# Computed maximum zone-centre phonon frequency without LO shift and band gap, crystals of space group P6_3/mmc that contain sulfur

Below are maximum zone-centre phonon frequency without LO shift and band gap for 12 crystals of space group P6_3/mmc that contain sulfur. All values come from r2SCAN calculations run in the unnamed code.

```
crystal,"max. phonon at Γ, no LO shift (cm⁻¹)",band gap (eV)
LiAlS2,670,2.41
AlAgS2,494,2.12
AlCuS2,503,1.74
MgS2,520,1.33
Hf2SN2,644,1.21
Zr2SN2,647,0.90
LiTaS2,636,0.36
Ga2CS,500,0.00
TaPbS2,391,0.00
Ir2CS,384,0.00
TaSnS2,389,0.00
TaInS2,395,0.00
```

Crystals that contain aluminium, 3 in number, average 2.09 eV in band gap, compared with 0.42 eV for the rest. Most crystals with a larger band gap also have a higher maximum zone-centre phonon frequency without LO shift, with some exceptions. AlAgS2 and Zr2SN2 go against this. AlAgS2 has the larger band gap (2.12 eV against 0.90 eV), yet its maximum zone-centre phonon frequency without LO shift, 494 cm⁻¹, is lower than that of Zr2SN2, 647 cm⁻¹.